Computed defect formation energy and maximum shift of a host atom for point defects in crystals that contain carbon

The following table holds 13 point defects in crystals that contain carbon together with their defect formation energy and maximum shift of a host atom, all calculated by me with PET-OMat-S in UPET.

| crystal | crystal structure | defect | defect formation energy (eV) | max. shift of a host atom (Å) |
|---|---|---|---|---|
| HfNbCN | P-6m2 | N interstitial, cell of 33 atoms | 2.73 | 0.7 |
| Sc2BC2 | I4/mmm | C vacancy, cell of 24 atoms | 1.71 | 0.2 |
| TiTaCN | R3m | Ti vacancy, cell of 27 atoms | 3.93 | 0.1 |
| Hf4BC3 | Pm-3m | Hf vacancy (next to 6 C), cell of 31 atoms | 9.00 | 0.1 |
| GePb3C2 | P3m1 | Ge vacancy, cell of 23 atoms | -1.52 | 0.7 |
| HfTi3C2N2 | P4/mmm | Hf-on-Ti antisite (next to 4 C and 2 N), cell of 32 atoms | -0.09 | 0.0 |
| TaNbC2 | R-3m | Nb vacancy, cell of 31 atoms | 3.90 | 0.1 |
| Si3GeSn2C4 | R3m | Kr interstitial, cell of 31 atoms | 6.03 | 1.5 |
| TiW2CN2 | P-6m2 | N-on-C antisite, cell of 24 atoms | -0.07 | 0.0 |
| Si3Ge4C | R3m | Ge vacancy (site 4 of 4), cell of 31 atoms | 1.71 | 0.4 |
| TiSi5C6 | P3m1 | H interstitial, cell of 49 atoms | 0.18 | 0.1 |
| Si5C | P2/m | Si interstitial, cell of 25 atoms | 1.73 | 1.4 |
| TiSiC2 | R3m | Ti vacancy, cell of 27 atoms | 6.95 | 0.3 |

I find the highest defect formation energy for the Hf vacancy in Hf4BC3 (9.00 eV) and the lowest for the Ge vacancy in GePb3C2 (-1.52 eV). I looked for a connection between the defect formation energy and the maximum shift of a host atom but see none that is clear. Nearly the same defect formation energy does not mean the same maximum shift of a host atom here: the C vacancy in Sc2BC2 has 1.71 eV and 0.2 Å, the Si interstitial in Si5C has 1.73 eV and 1.4 Å. For these neutral defects, the energies assume that atoms are exchanged with the pure elements.